Calculations with r2SCAN+SOC in the unnamed code give the mean nearest-neighbour distance, surface energy, work function and density of states near the Fermi level listed below for 6 films with (110) faces.

```
crystal       crystal structure    film  mean nearest-neighbour distance (Å)  surface energy (J/m²)  work function (eV)  DOS within 0.2 eV of the Fermi level (states/eV per atom)
Ra(110)                     bcc  17.9 Å                                 4.51                    0.3                 2.3                                                      1.083
PbBi(110)                P4/mmm  15.0 Å                                 3.35                    0.3                 4.0                                                      0.558
La2BiTe(110)           I4_1/amd   9.2 Å                                 3.21                    0.9                 3.0                                                      0.605
Ta3WMo2(110)             P4/mmm   9.0 Å                                 2.73                    3.0                 4.7                                                      0.791
VRu(110)              CsCl type   8.4 Å                                 2.51                    2.4                 4.7                                                      0.956
TaMoN(110)               P4/nmm  10.8 Å                                 2.15                    2.5                 3.8                                                      0.351
```

Of all crystals listed, Ra(110) has the largest mean nearest-neighbour distance (4.51 Å), while TaMoN(110) has the smallest (2.15 Å). As a general tendency, the mean nearest-neighbour distance is smaller where the surface energy is higher. One exception concerns Ta3WMo2(110) and VRu(110). The surface energy is higher for Ta3WMo2(110) (3.0 J/m²) than for VRu(110) (2.4 J/m²), while the mean nearest-neighbour distance of Ta3WMo2(110), at 2.73 Å, is larger than that of VRu(110), at 2.51 Å.